Computed densities of selected crystals of space group Pm-3m

Listed here are 12 crystals of space group Pm-3m with their densities. The values were calculated with PBE, using VASP 6.6.1. Unlike the other columns, the mean atomic mass comes from the formula rather than from the calculations.

```
crystal	density (g/cm³)	mean atomic mass (u)
InW4	12.70	170.04
Ca4Pt3	6.33	106.51
RbPd3As	6.90	95.93
LiW3N3	13.68	85.78
Zn3BiO	8.02	84.22
Nb4Si	6.58	79.94
Hf3H8	9.00	49.41
Cr3BP	4.75	39.55
Mg3CdS4	3.47	39.20
Si6As	1.88	34.78
Be3Ga2	3.53	33.30
CaB6	2.44	14.99
```

On the whole, the mean atomic mass is higher where the density is higher. One exception is Hf3H8: its density of 9.00 g/cm³ is higher than the 6.33 g/cm³ of Ca4Pt3, but its mean atomic mass, 49.41 u, is lower than that of Ca4Pt3, 106.51 u.

Although the atoms of Ca4Pt3 are heavier, it is the less dense of the two because they take up more room, with a volume per atom of 27.92 Å³ against 9.12 Å³ for Hf3H8. Density is mean atomic mass divided by volume per atom, so this accounts for the difference. In this table the highest density belongs to LiW3N3 (13.68 g/cm³) and the lowest to Si6As (1.88 g/cm³).